### Calculated minimum direct gaps of crystals of space group P3m1 that contain antimony

Below are the minimum direct gaps of 8 crystals of space group P3m1 that contain antimony. They were calculated with PBEsol+D3(BJ). The program was GPAW. The crystal structures had been relaxed beforehand with a different method, PBEsol. The mean atomic mass is not a result of the calculations. It follows from the formula of each crystal.

```
crystal,mean atomic mass (u),minimum direct gap (eV)
GaAlSb2,85.06,0.2
Al3Sb2P,59.24,0.3
Al3SbAs2,58.76,0.7
Al2InSb3,89.01,0.7
AuSbO2,87.68,1.4
InAlSb2,96.33,0.4
B3Sb2P,51.15,1.0
Al2InSb2As,81.20,0.2
```

In this table, the minimum direct gap and the mean atomic mass show no clear relation.